The following 16 crystals of space group P4_2/mmc are shown with mean nearest-neighbour distance and density of states near the Fermi level. The calculations used PBEsol and were run in the unnamed code.

```
crystal,mean nearest-neighbour distance (Å),DOS within 0.2 eV of the Fermi level (states/eV per atom)
SnSe,2.785,0.55
NaPbAs,2.780,0.28
LiPbAs,2.614,0.22
Ta2AlW,2.607,1.16
PtTe,2.593,0.12
NbPtMo2,2.577,1.20
Ti2AlW,2.543,1.44
LiPbP,2.534,0.20
PtSe,2.426,0.14
NiSe,2.295,0.59
CuS,2.266,0.37
SnH,2.128,0.29
LiPbN,2.126,0.24
ZrH,2.025,0.54
LiO,1.894,0.43
NiH,1.641,0.46
```

The density of states near the Fermi level ranges from 0.12 states/eV per atom for PtTe to 1.44 states/eV per atom for Ti2AlW. Knowing the mean nearest-neighbour distance of a crystal here says little about its density of states near the Fermi level.

Going down the group in LiPbN 0.24 states/eV per atom, LiPbP 0.20 states/eV per atom, LiPbAs 0.22 states/eV per atom, the density of states near the Fermi level does not change in one direction throughout. The table can be split by whether the crystals contain lead. The 4 that do have a mean density of states near the Fermi level of 0.24 states/eV per atom. The others have a mean of 0.61 states/eV per atom.